Results for maximum gap near the Fermi level and maximum atomic spin moment of point defects in crystals that contain nitrogen

The maximum gap near the Fermi level and maximum atomic spin moment of 7 point defects in crystals that contain nitrogen have been calculated with mBJ, using VASP. The results are collected in the following table. All calculations were performed on structures previously relaxed with LDA.

```
crystal   crystal structure                                      defect  max. gap near the Fermi level (eV)  max. spin moment of an atom (μB)
Si3N4                  P31c                  Sb-doped, cell of 28 atoms                               1.990                              0.24
ScAl5N6                  R3   N vacancy (site 2 of 4), cell of 23 atoms                               1.674                              0.31
ScAlInN3               P3m1                Al vacancy, cell of 23 atoms                               1.201                              0.46
HfSi2N4                  Pm                                      25% Ga                               1.729                              0.48
Al5GaN6                  Cm  Al vacancy (site 5 of 5), cell of 35 atoms                               2.657                              0.51
Si3Ge3N8                 Pm  Ge vacancy (site 1 of 3), cell of 27 atoms                               1.277                              0.62
Si2GeN4                  Pm  Ge vacancy (site 2 of 2), cell of 27 atoms                               1.836                              0.63
```

For the Al vacancy in Al5GaN6 a maximum gap near the Fermi level of 2.657 eV was obtained, the largest in the set, and for the Al vacancy in ScAlInN3 one of 1.201 eV, the smallest. The maximum gap near the Fermi level does not follow the maximum atomic spin moment in any clear way here.